**Minimum direct gap, electron affinity and ionisation energy of films that contain antimony**

Each row of the table is one of 8 films that contain antimony. The columns give the minimum direct gap, electron affinity and ionisation energy from r2SCAN+rVV10 calculations. The unnamed code was used for all of them. The geometries come from an earlier relaxation with PBEsol.

```
crystal,crystal structure,film,minimum direct gap (eV),electron affinity (eV),ionisation energy (eV)
Al2GaSb3(11-20),P3m1,10.9 Å,1.09,4.281,4.96
Ga5Sb3AsN(100),–,"8 Å, N at the surface",1.02,3.950,4.93
Ga5Sb3AsP(100),–,"8 Å, P at the surface",1.02,3.980,5.00
Ga5Sb3As2(100),–,"8 Å, As at the surface",0.96,3.960,4.92
AlGaInSb2P(110),C222_1,17.2 Å,0.95,3.734,4.69
GeSnSb2Te5(010),Cm,6.1 Å,0.73,3.737,4.47
Al3Ga2Sb5(100),C2,9.7 Å,0.59,4.154,4.72
AlGa4SbAs4(010),Cm,6.1 Å,0.57,4.871,5.21
```

The range of the ionisation energy runs from 4.47 eV for GeSnSb2Te5(010) to 5.21 eV for AlGa4SbAs4(010). The ionisation energy and the electron affinity tend to go together. A higher ionisation energy mostly comes with a larger electron affinity. One exception is Ga5Sb3AsN(100) against Al3Ga2Sb5(100). Ga5Sb3AsN(100) has the higher ionisation energy (4.93 eV against 4.72 eV). Yet its electron affinity is smaller: 3.950 eV against 4.154 eV. The 4 crystals that contain arsenic have a mean ionisation energy of 5.01 eV. The others have a mean of 4.71 eV.